Survey of longitudinal speed of sound and density across crystals of four elements

Listed below are the longitudinal speed of sound and density of 14 crystals of four elements, as obtained from calculations at the MACE-MPA-0 level with MACE 0.3.16. The column for mean atomic mass is derived from the chemical formulae rather than from the calculations.

```
crystal             longitudinal speed of sound (km/s)  mean atomic mass (u)  density (g/cm³)
CrFe3NiPt (Pm)                                     4.5                 78.88           10.511
Zr2GaBiTe2 (P-4m2)                                 4.2                119.39            8.277
GaBiSbAs (R3m)                                     2.7                118.85            7.667
CdHgSeS (P3m1)                                     3.2                106.01            6.147
In4SbAsN2 (P3m1)                                   3.5                 85.50            6.045
YGa2InO6 (P-3m1)                                   6.6                 43.92            5.887
Sr3HfTi2O9 (P-3m1)                                 7.2                 45.41            5.851
MgZrHfO5 (Amm2)                                    6.1                 46.75            5.618
In2CuSbSe2 (I-4m2)                                 3.6                 95.48            5.487
Zn3Al2SnO8 (Cm)                                    6.8                 35.49            5.293
Si3Ge2Sn3C4 (Cm)                                   5.2                 52.81            5.241
Zn3Be3Te4Se2 (P1)                                  4.4                 74.29            5.104
Al2BSb2As (Cm)                                     4.8                 63.87            4.518
HfTiV2O8 (Pm)                                      5.5                 38.02            3.518
```

Among the crystals in the table, Sr3HfTi2O9 has the highest longitudinal speed of sound, at 7.2 km/s, and GaBiSbAs has the lowest longitudinal speed of sound, at 2.7 km/s. In the majority of cases, the crystals of higher longitudinal speed of sound are those of lower mean atomic mass. Zr2GaBiTe2 and CdHgSeS go against this tendency. Zr2GaBiTe2 has the higher longitudinal speed of sound of the two (4.2 km/s against 3.2 km/s). Yet its mean atomic mass is higher: 119.39 u against 106.01 u.